**Table of substitution energy and maximum gap near the Fermi level for point defects in crystals that contain manganese**

This table gathers calculated substitution energy and maximum gap near the Fermi level for 6 point defects in crystals that contain manganese. The calculations were done in GPAW 26.7.0 with PBE.

| crystal | crystal structure | defect | substitution energy (eV) | max. gap near the Fermi level (eV) |
|---|---|---|---|---|
| MnZn2Te3 | Imm2 | I-doped, cell of 36 atoms | 0.761 | 1.20 |
| MnSe | R-3m | Sb-doped, cell of 28 atoms | 1.609 | 0.60 |
| MnSiO4 | Cmmm | Fe-doped, cell of 36 atoms | 1.585 | 0.25 |
| MnS | R-3m | Fe-doped, cell of 28 atoms | 0.934 | 0.23 |
| Nb2MnCoSb2 | R3m | Pt-doped, cell of 24 atoms | 0.296 | 0.28 |
| MnO | R-3m | F-doped, cell of 28 atoms | 0.763 | 0.57 |

I-doped MnZn2Te3 has the largest maximum gap near the Fermi level here, 1.20 eV, while Fe-doped MnS has the smallest maximum gap near the Fermi level, 0.23 eV. We see no clear link between the maximum gap near the Fermi level and the substitution energy among these crystals.